# Table of density, volume per atom and formation energy for crystals of space group C222 that contain tin

This table gives the density, volume per atom and formation energy of 7 crystals of space group C222 that contain tin as calculated with PBEsol in GPAW. The mean atomic mass in the table is not a calculated result but follows directly from the formula.

| crystal | density (g/cm³) | volume per atom (Å³) | formation energy (eV/atom) | mean atomic mass (u) |
|---|---|---|---|---|
| Zr2HfSnO8 | 6.00 | 14.0 | −3.0435 | 51 |
| SiGeSn2 | 6.45 | 21.8 | 0.1838 | 85 |
| CoCuSn8 | 7.96 | 22.4 | −0.0686 | 107 |
| CoAuSn8 | 8.67 | 23.1 | −0.1313 | 121 |
| CoAgSn8 | 7.99 | 23.2 | −0.0712 | 112 |
| PdPtSn8 | 8.88 | 23.4 | −0.3105 | 125 |
| NiAgSn8 | 7.89 | 23.5 | −0.0917 | 112 |

In most pairs of crystals, the one with the higher mean atomic mass also has the larger volume per atom. Compare CoAuSn8 with NiAgSn8: although CoAuSn8 has the higher mean atomic mass, 121 u as opposed to 112 u, its volume per atom (23.1 Å³) is smaller than that of NiAgSn8 (23.5 Å³). The largest volume per atom in this set belongs to NiAgSn8 (23.5 Å³) and the smallest to Zr2HfSnO8 (14.0 Å³).